Maximum zone-centre phonon frequency without LO shift and refractive index of crystals that contain sodium

Calculated values of the maximum zone-centre phonon frequency without LO shift and refractive index follow for 11 crystals that contain sodium. The method is PBEsol, and the program is VASP 6.6.1.

```
crystal	structure	max. phonon at Γ, no LO shift (cm⁻¹)	long-wavelength refractive index
KNaSe	P4/nmm	195	1.915
BaNaF3	cubic perovskite	499	1.585
Na2CdSiS4	I-42m	525	2.086
NaTiCuN2	P-4m2	545	2.772
Na2TeO4	Cmcm	813	1.677
NaLaTi2O6	I-42m	818	2.571
CsNaTa2O6	Amm2	840	2.339
Na2IBrO6	Cm	871	1.526
NaTa2AgO6	Amm2	883	2.435
NaNbO3	Pnma	899	2.506
NaAsCO	R3m	1874	1.608
```

The maximum zone-centre phonon frequency without LO shift ranges from 195 cm⁻¹ for KNaSe to 1874 cm⁻¹ for NaAsCO. Sorting by the maximum zone-centre phonon frequency without LO shift does not give any clear pattern in the refractive index. The 7 crystals that contain oxygen have a mean maximum zone-centre phonon frequency without LO shift of 1000 cm⁻¹. The others have a mean of 441 cm⁻¹.